For 8 crystals of the CsCl type that contain cobalt we have calculated the Debye temperature, lattice parameter a and maximum zone-centre phonon frequency without LO shift with MACE-MPA-0, using MACE, and the results are collected in the following table.

\begin{tabular}{lrrr}
\hline
crystal & elastic Debye temperature (K) & a (Å) & max. phonon at Γ, no LO shift (cm⁻¹) \\
\hline
HfCo & 277 & 3.15 & 132.4 \\
TiCo & 354 & 2.98 & 158.3 \\
GaCo & 426 & 2.88 & 207.8 \\
MnCo & 528 & 2.87 & 212.0 \\
FeCo & 541 & 2.86 & 222.9 \\
AlCo & 634 & 2.85 & 289.4 \\
CoSi & 469 & 2.75 & 296.5 \\
BeCo & 635 & 2.59 & 446.7 \\
\hline
\end{tabular}

On the whole, the maximum zone-centre phonon frequency without LO shift is higher where the Debye temperature is higher. This is a tendency, not a strict law. The tendency does not hold for FeCo and CoSi. Here the crystal with the higher Debye temperature, FeCo (541 K against 469 K), has the lower maximum zone-centre phonon frequency without LO shift: 222.9 cm⁻¹ against 296.5 cm⁻¹.